Table of longitudinal speed of sound, mean nearest-neighbour distance, bulk modulus and Debye temperature for crystals that contain indium

The longitudinal speed of sound, mean nearest-neighbour distance, bulk modulus and Debye temperature in the following table are calculated values. They were obtained with GFN1-xTB in tblite for 15 crystals that contain indium.

\begin{tabular}{lrrrr}
\hline
crystal & longitudinal speed of sound (km/s) & mean nearest-neighbour distance (Å) & bulk modulus (GPa) & elastic Debye temperature (K) \\
\hline
Al4GaInB2P8 (Pm) & 6.719 & 2.247 & 82 & 447 \\
Al3Ga2InP6 (P31m) & 6.060 & 2.418 & 71 & 392 \\
Al2Ga2InP5 (Cm) & 5.917 & 2.407 & 71 & 383 \\
Al2Ga3InP6 (Cm) & 5.857 & 2.414 & 71 & 380 \\
Al3In2P5 (R3m) & 5.744 & 2.427 & 69 & 353 \\
AlGa3InAsP4 (Cm) & 5.393 & 2.418 & 69 & 347 \\
AlGa2In3P6 (Cm) & 5.289 & 2.438 & 70 & 324 \\
GaInP2 (Cm) & 5.240 & 2.447 & 72 & 323 \\
GaInP2 (P3m1) & 5.197 & 2.455 & 71 & 319 \\
Ga6In2SbAsP6 (P1) & 4.993 & 2.443 & 69 & 308 \\
GaIn4AsP4 (Imm2) & 4.601 & 2.538 & 67 & 258 \\
In5AsP4 (Imm2) & 4.459 & 2.586 & 64 & 244 \\
In5As2P3 (C2) & 4.215 & 2.590 & 61 & 227 \\
Ga2In3As4P (R3m) & 3.927 & 2.514 & 60 & 204 \\
In4BiAsP2 (R3m) & 3.666 & 2.650 & 53 & 183 \\
\hline
\end{tabular}

On the whole, the Debye temperature falls as the mean nearest-neighbour distance rises: where the mean nearest-neighbour distance is larger, the Debye temperature is mostly lower. Not every pair fits. Take In5AsP4 (mean nearest-neighbour distance 2.586 Å, Debye temperature 244 K) and Ga2In3As4P (mean nearest-neighbour distance 2.514 Å, Debye temperature 204 K): In5AsP4 has the larger mean nearest-neighbour distance, yet its Debye temperature is higher. The mean nearest-neighbour distance ranges from 2.247 Å for Al4GaInB2P8 to 2.650 Å for In4BiAsP2. The calculations say nothing about whether each of these crystals can be made. Some of them have so far existed only on paper.